The table that follows gives calculated values of density of states near the Fermi level and work function for 9 films with (001) faces. All calculations were run in SIESTA with vdW-DF-C09. For the structures themselves, a prior relaxation with PBEsol was used.

```json
[
  {"crystal": "Ir(001)", "crystal structure": "fcc", "film": "3.8 Å", "DOS within 0.2 eV of the Fermi level (states/eV per atom)": 1.844, "work function (eV)": 5.3},
  {"crystal": "Ti2FeS4(001)", "crystal structure": "C2/m", "film": "10.1 Å", "DOS within 0.2 eV of the Fermi level (states/eV per atom)": 0.522, "work function (eV)": 5.0},
  {"crystal": "NiSi(001)", "crystal structure": "P2_13", "film": "4.5 Å", "DOS within 0.2 eV of the Fermi level (states/eV per atom)": 0.389, "work function (eV)": 4.7},
  {"crystal": "NbS2(001)", "crystal structure": "rutile", "film": "4.9 Å", "DOS within 0.2 eV of the Fermi level (states/eV per atom)": 0.471, "work function (eV)": 4.7},
  {"crystal": "Fe(001)", "crystal structure": "fcc", "film": "3.4 Å", "DOS within 0.2 eV of the Fermi level (states/eV per atom)": 0.865, "work function (eV)": 4.7},
  {"crystal": "Co4Ru(001)", "crystal structure": "C2/m", "film": "10.5 Å", "DOS within 0.2 eV of the Fermi level (states/eV per atom)": 1.559, "work function (eV)": 4.2},
  {"crystal": "FeNi(001)", "crystal structure": "C2/m", "film": "17.0 Å", "DOS within 0.2 eV of the Fermi level (states/eV per atom)": 0.882, "work function (eV)": 3.9},
  {"crystal": "HfGa2(001)", "crystal structure": "I4_1/amd", "film": "12.6 Å", "DOS within 0.2 eV of the Fermi level (states/eV per atom)": 0.310, "work function (eV)": 3.9},
  {"crystal": "TiSi2(001)", "crystal structure": "Fddd", "film": "10.6 Å", "DOS within 0.2 eV of the Fermi level (states/eV per atom)": 0.578, "work function (eV)": 3.6}
]
```

In this set, knowing the density of states near the Fermi level of a crystal says little about its work function. At the upper end of the work function values stands Ir(001) with 5.3 eV. The lower end is held by TiSi2(001), with 3.6 eV.